Point defects in crystals that contain tellurium: calculated change in volume per atom and distance to the site's neighbours

The table lists change in volume per atom and distance to the site's neighbours for 12 point defects in crystals that contain tellurium. All values were calculated with PBE in VASP.

\begin{tabular}{lrrrr}
\hline
crystal & crystal structure & defect & change in volume (\%) & mean distance to neighbours (Å) \\
\hline
Cu3TeS3Cl & R3m & O-doped, +0.8\% biaxial strain in the (0001) plane, cell of 32 atoms & -2.355 & 1.98 \\
HgCdTe2 & R3m & Au-doped, cell of 28 atoms & -1.369 & 2.75 \\
Na2TeO & P31m & 11.1\% N & 1.040 & 2.21 \\
CdTe & P3\_121 & Br-doped, cell of 24 atoms & 1.047 & 3.07 \\
Sn2TeSe & R-3m & Cl-doped, cell of 28 atoms & 2.178 & 3.21 \\
Sn3Te2S & P-3m1 & Bi-doped, cell of 24 atoms & 0.958 & 3.20 \\
Zn4Te2SeS & Amm2 & 12.5\% Cu & -1.772 & 2.50 \\
ZnCd2TeSeS & Pmm2 & N-doped, cell of 24 atoms & -4.233 & 2.11 \\
Ge2SnTeSe2 & P3m1 & 25\% P & -4.854 & 2.78 \\
ZnCdTe2 & Pmm2 & 8.33\% Cl & 2.521 & 3.04 \\
Cd3Hg2Te5 & R3m & As-doped, cell of 30 atoms & -1.929 & 2.62 \\
Mg3PbTe2Se2 & R3m & Ag-doped, cell of 32 atoms & 0.039 & 2.92 \\
\hline
\end{tabular}

Cl-doped Sn2TeSe has the largest distance to the site's neighbours in the table, at 3.21 Å. O-doped Cu3TeS3Cl has the smallest, at 1.98 Å. On the whole, the change in volume per atom follows the distance to the site's neighbours upward. One exception involves Ge2SnTeSe2 with 25% P and Na2TeO with 11.1% N. Of the two, Ge2SnTeSe2 with 25% P has the larger distance to the site's neighbours, 2.78 Å to 2.21 Å. Its change in volume per atom, at -4.854 %, is smaller than the 1.040 % of Na2TeO with 11.1% N. Averaged over the 3 crystals that contain tin, the distance to the site's neighbours is 3.06 Å. The remaining crystals give 2.58 Å. With a distance to the site's neighbours of 2.75 Å, Au-doped HgCdTe2 nearly matches Ge2SnTeSe2 with 25% P at 2.78 Å. The change in volume per atom is -1.369 % for Au-doped HgCdTe2 but -4.854 % for Ge2SnTeSe2 with 25% P.